Results for films with (001) faces that contain bromine: electron affinity, surface energy and ionisation energy

This table gives the electron affinity, surface energy and ionisation energy for 6 films with (001) faces that contain bromine. The values come from calculations with r2SCAN, done in VASP.

```
crystal	crystal structure	film	electron affinity (eV)	surface energy (J/m²)	ionisation energy (eV)
CaBr2(001)	rutile	6.6 Å	1.7	0.4	6.48
AgBr(001)	rock salt	14.2 Å	4.2	0.2	5.58
Rb2CuBr2Cl2(001)	Cmce	7.1 Å	5.3	0.2	6.39
MgInBr3(001)	Pnma	22.7 Å	3.6	0.1	5.89
NaBrO3(001)	P2_13	13.3 Å	2.1	0.2	7.09
BaBr2(001)	Pnma	14.8 Å	1.6	0.2	6.60
```

As a tendency, the electron affinity is smaller in crystals whose ionisation energy is higher. This does not hold for every pair. The tendency fails for Rb2CuBr2Cl2(001) and AgBr(001). Of the two, Rb2CuBr2Cl2(001) has the higher ionisation energy, with 6.39 eV against 5.58 eV. But the electron affinity of Rb2CuBr2Cl2(001) is larger: 5.3 eV against 4.2 eV. The electron affinity ranges from 1.6 eV for BaBr2(001) to 5.3 eV for Rb2CuBr2Cl2(001).